### The densities of crystals that contain tellurium

For 17 crystals that contain tellurium, the densities were calculated with PBE+D3(BJ), using the unnamed code, and are collected in the table below. Note on the mass column: these values follow from the formulas and are not calculated results.

\begin{tabular}{lrr}
\hline
crystal & mean atomic mass (u) & density (g/cm³) \\
\hline
PdTe (NiAs type) & 117.01 & 9.2 \\
PbTe (CsCl type) & 167.40 & 9.1 \\
HgTe (P3\_121) & 164.09 & 9.0 \\
PbTe (rock salt) & 167.40 & 8.2 \\
MoTe2 (P6\_3/mmc) & 117.05 & 8.0 \\
MoTe2 (P2\_1/m) & 117.05 & 8.0 \\
SnTe3 (Fm-3m) & 125.38 & 8.0 \\
HgTe (zinc blende) & 164.09 & 7.8 \\
MoTe2 (P-6m2) & 117.05 & 7.8 \\
SnBi2Te4 (R-3m) & 149.58 & 7.5 \\
Sb2Te3 (tetradymite) & 125.26 & 6.6 \\
GeSb2Te4 (I-4m2) & 118.08 & 6.4 \\
Sn8TeSe7 (Pm) & 101.88 & 5.9 \\
TeO2 (P2\_12\_12\_1) & 53.20 & 5.8 \\
BeTe (Pmmn) & 68.31 & 4.3 \\
Ga8TeS7 (Pm) & 56.86 & 4.2 \\
MgTe (wurtzite) & 75.95 & 3.8 \\
\hline
\end{tabular}

- The density mostly follows the mean atomic mass: crystals with a higher mean atomic mass generally show a higher density.
- Compare HgTe (zinc blende) with PdTe: the mean atomic mass is higher for HgTe (zinc blende) (164.09 u) than for PdTe (117.01 u), while the density of HgTe (zinc blende) (7.8 g/cm³) is lower than that of PdTe (9.2 g/cm³). This is an exception to the tendency.
- For HgTe (zinc blende) the lower density follows from the space its atoms occupy. Each atom has 35.1 Å³, while in PdTe each has 21.2 Å³, and this outweighs the heavier atoms of HgTe (zinc blende).
- Compare PdTe and GeSb2Te4. With a mean atomic mass of 117.01 u and 118.08 u, they are almost alike in this respect, yet the density is 9.2 g/cm³ for PdTe and 6.4 g/cm³ for GeSb2Te4.
- The highest density belongs to PdTe, at 9.2 g/cm³. The lowest density belongs to MgTe, at 3.8 g/cm³.